## Calculated density of states near the Fermi level and work function: films with (100) faces that contain oxygen

For each of 10 films with (100) faces that contain oxygen, the table gives density of states near the Fermi level and work function. These are r2SCAN results obtained with VASP 6.6.1. The calculations use structures relaxed earlier with PBEsol.

| crystal | crystal structure | film | DOS within 0.2 eV of the Fermi level (states/eV per atom) | work function (eV) |
|---|---|---|---|---|
| W2SeO3(100) | – | 10 Å, Se at the surface | 0.464 | 4.2 |
| NbWO4(100) | P-42_1m | 4.9 Å | 0.422 | 4.6 |
| HfWO4(100) | Cmmm | 13.5 Å | 0.304 | 4.7 |
| TiNbO4(100) | Cmmm | 9.9 Å | 0.369 | 4.8 |
| Ca2CuCl2O2(100) | I4/mmm | 7.7 Å | 0.258 | 5.0 |
| Ir2SO3(100) | – | 9 Å, S at the surface | 0.512 | 5.5 |
| RuO2(100) | rutile | 4.5 Å | 0.857 | 5.5 |
| TiVO4(100) | P-42_1m | 4.6 Å | 0.250 | 5.5 |
| VO2(100) | P4_2/mnm | 4.5 Å | 0.334 | 5.7 |
| IrWO4(100) | Cmmm | 13.1 Å | 0.440 | 5.9 |

The largest work function belongs to IrWO4(100), at 5.9 eV. The smallest belongs to W2SeO3(100), at 4.2 eV. No clear connection between work function and density of states near the Fermi level is apparent here. Mean work function: 4.8 eV for the 4 crystals that contain tungsten, 5.3 eV for the rest.